# Net spin moment per atom, volume per atom and density for a set of crystals that contain titanium

In the table below, 6 crystals that contain titanium are listed together with their net spin moment per atom, volume per atom and density, which were calculated with optB88-vdW using VASP 6.6.1. The mean atomic mass is included for reference. It is obtained from the formula, not from the calculations.

| crystal | structure | net moment per atom (μB) | volume per atom (Å³) | mean atomic mass (u) | density (g/cm³) |
|---|---|---|---|---|---|
| TiCrC | P3m1 | 0.12 | 11.2 | 37 | 5.52 |
| TiNbN2 | P-6m2 | 0.17 | 10.5 | 42 | 6.66 |
| TiCu3 | Cu3Au type | 0.31 | 13.5 | 60 | 7.35 |
| TiAg | I4_1/amd | 0.73 | 17.3 | 78 | 7.49 |
| Ti3Ag5 | Amm2 | 0.31 | 17.3 | 85 | 8.21 |
| Ti2Co3Pt3 | R-3m | 0.33 | 13.7 | 107 | 13.01 |

A higher mean atomic mass tends to go with a larger net spin moment per atom in this table. Ti3Ag5 and TiAg run against this tendency. Although Ti3Ag5 has the higher mean atomic mass (85 u, compared with 78 u for TiAg), its net spin moment per atom of 0.31 μB is smaller than the 0.73 μB of TiAg. The net spin moment per atom ranges from 0.12 μB for TiCrC to 0.73 μB for TiAg.